## Minimum optical phonon frequency, density, lattice parameter a and formation energy of crystals of space group I-42m

Each of the 15 crystals of space group I-42m in the table was calculated with SevenNet-0 using SevenNet, and the columns give their minimum optical phonon frequency, density, lattice parameter a and formation energy.

```json
[
  {"crystal": "ZnCu2PbS4", "min. optical phonon at Γ (cm⁻¹)": 56.49, "density (g/cm³)": 5.16, "a (Å)": 5.59, "formation energy (eV/atom)": -0.36},
  {"crystal": "Li2CdSnS4", "min. optical phonon at Γ (cm⁻¹)": 69.15, "density (g/cm³)": 3.33, "a (Å)": 5.73, "formation energy (eV/atom)": -0.87},
  {"crystal": "BaCaRu2O6", "min. optical phonon at Γ (cm⁻¹)": -98.68, "density (g/cm³)": 6.23, "a (Å)": 5.60, "formation energy (eV/atom)": -1.75},
  {"crystal": "SrCaRu2O6", "min. optical phonon at Γ (cm⁻¹)": -122.64, "density (g/cm³)": 5.81, "a (Å)": 5.51, "formation energy (eV/atom)": -1.79},
  {"crystal": "NaLaSn2O6", "min. optical phonon at Γ (cm⁻¹)": -142.28, "density (g/cm³)": 6.18, "a (Å)": 5.67, "formation energy (eV/atom)": -2.12},
  {"crystal": "Hf2InAgO6", "min. optical phonon at Γ (cm⁻¹)": -185.32, "density (g/cm³)": 8.65, "a (Å)": 5.64, "formation energy (eV/atom)": -2.38},
  {"crystal": "SrAl2SnO6", "min. optical phonon at Γ (cm⁻¹)": -205.28, "density (g/cm³)": 5.54, "a (Å)": 5.36, "formation energy (eV/atom)": -2.46},
  {"crystal": "CaTi2PbO6", "min. optical phonon at Γ (cm⁻¹)": -135.38, "density (g/cm³)": 6.06, "a (Å)": 5.51, "formation energy (eV/atom)": -2.74},
  {"crystal": "KScTi2O6", "min. optical phonon at Γ (cm⁻¹)": -206.07, "density (g/cm³)": 4.07, "a (Å)": 5.35, "formation energy (eV/atom)": -2.91},
  {"crystal": "SrHf2PbO6", "min. optical phonon at Γ (cm⁻¹)": -81.97, "density (g/cm³)": 8.85, "a (Å)": 5.80, "formation energy (eV/atom)": -3.02},
  {"crystal": "NaGdTi2O6", "min. optical phonon at Γ (cm⁻¹)": -132.82, "density (g/cm³)": 5.42, "a (Å)": 5.38, "formation energy (eV/atom)": -3.03},
  {"crystal": "SrHfAl2O6", "min. optical phonon at Γ (cm⁻¹)": -220.09, "density (g/cm³)": 6.69, "a (Å)": 5.23, "formation energy (eV/atom)": -3.06},
  {"crystal": "LaLuTi2O6", "min. optical phonon at Γ (cm⁻¹)": -172.00, "density (g/cm³)": 7.07, "a (Å)": 5.47, "formation energy (eV/atom)": -3.20},
  {"crystal": "LaScAl2O6", "min. optical phonon at Γ (cm⁻¹)": -189.50, "density (g/cm³)": 5.33, "a (Å)": 5.26, "formation energy (eV/atom)": -3.23},
  {"crystal": "BaCaHf2O6", "min. optical phonon at Γ (cm⁻¹)": -96.50, "density (g/cm³)": 7.50, "a (Å)": 5.78, "formation energy (eV/atom)": -3.38}
]
```

The minimum optical phonon frequency ranges from -220.09 cm⁻¹ for SrHfAl2O6 to 69.15 cm⁻¹ for Li2CdSnS4. The minimum optical phonon frequency and the lattice parameter a go roughly hand in hand: a higher minimum optical phonon frequency usually comes with a larger lattice parameter a. NaGdTi2O6 and Hf2InAgO6 show that the rule can fail. The minimum optical phonon frequency is higher for NaGdTi2O6 (-132.82 cm⁻¹) than for Hf2InAgO6 (-185.32 cm⁻¹), whereas the lattice parameter a is smaller for NaGdTi2O6 (5.38 Å) than for Hf2InAgO6 (5.64 Å). Another case of this kind is ZnCu2PbS4 compared with NaLaSn2O6. Although the minimum optical phonon frequency of ZnCu2PbS4 (56.49 cm⁻¹) is higher than that of NaLaSn2O6 (-142.28 cm⁻¹), the lattice parameter a of ZnCu2PbS4 (5.59 Å) is smaller than that of NaLaSn2O6 (5.67 Å). The 3 crystals that contain aluminium have a mean minimum optical phonon frequency of -204.96 cm⁻¹, compared with -104.00 cm⁻¹ for the rest.

A negative entry in this table should not be read as a frequency below zero. By convention it marks an imaginary frequency, and an imaginary frequency tells us that the structure is not stable in this form.